**Table of band gap and volume per atom for crystals that contain sodium**

Below are 8 crystals that contain sodium with their band gap and volume per atom. All values were calculated with LDA using GPAW.

```
crystal                    band gap (eV)  volume per atom (Å³)
NaAg2PS4 (I-42m)                   1.453                  20.9
NaTiSe2 (R-3m)                     0.000                  19.5
NaTiO2 (R-3m)                      0.000                  10.0
NaNbO3 (cubic perovskite)          1.667                  11.8
NaPN2 (I-42d)                      4.623                  10.6
NaAg2 (P6/mmm)                     0.000                  18.0
NaAu2 (P6/mmm)                     0.000                  18.1
NaInSe2 (R-3m)                     0.922                  22.8
```

The largest volume per atom in the table belongs to NaInSe2, at 22.8 Å³, and the smallest volume per atom belongs to NaTiO2, at 10.0 Å³. Sorting by volume per atom doesn't bring the band gap into any clear order here.